The table lists the mean nearest-neighbour distance, minimum optical phonon frequency and density of 9 crystals that contain niobium, calculated with optB88-vdW in SIESTA. The mean atomic mass is computed from the formula and is not an output of the calculations.

```
crystal            mean nearest-neighbour distance (Å)  mean atomic mass (u)  min. optical phonon at Γ (cm⁻¹)  density (g/cm³)
TaNbAs2 (Imm2)                                  2.6422                105.92                           126.29              9.8
TaNbP2 (P-6m2)                                  2.5529                 83.95                           178.68              8.6
TaNbN2 (P-6m2)                                  2.2374                 75.47                           175.92             11.4
NbP (WC type)                                   2.5597                 61.94                           316.86              6.3
YNbO4 (P-4m2)                                   2.1072                 40.97                          -197.50              5.8
Sr2ScNbO6 (Fm-3m)                               2.1776                 40.91                          -145.65              5.0
KSrZrNbO6 (F-43m)                               2.1892                 40.68                           -99.87              4.9
TiNbAl6 (Cmmm)                                  2.7255                 37.83                           154.46              3.9
NbSiC2 (P6_3mc)                                 1.9788                 36.25                            81.81              4.8
```

At 316.86 cm⁻¹, the minimum optical phonon frequency of NbP is the highest in the set. The minimum optical phonon frequency of YNbO4, -197.50 cm⁻¹, is the lowest. There is a positive tendency: where the mean nearest-neighbour distance is larger, the minimum optical phonon frequency is usually higher. Compare TaNbAs2 and TaNbP2: the mean nearest-neighbour distance is 2.6422 Å for TaNbAs2 and 2.5529 Å for TaNbP2, so TaNbAs2 has the larger mean nearest-neighbour distance. Its minimum optical phonon frequency is nevertheless lower, at 126.29 cm⁻¹ against 178.68 cm⁻¹. The comparison of Sr2ScNbO6 with NbSiC2 gives another exception. Although Sr2ScNbO6 has a larger mean nearest-neighbour distance (2.1776 Å versus 1.9788 Å), its minimum optical phonon frequency is lower: -145.65 cm⁻¹ against 81.81 cm⁻¹ for NbSiC2. A mean minimum optical phonon frequency of -147.67 cm⁻¹ is found for the 3 crystals that contain oxygen. The other crystals average 172.34 cm⁻¹. The table reports imaginary phonon frequencies as negative values. A structure with one or more of these is not stable in this form.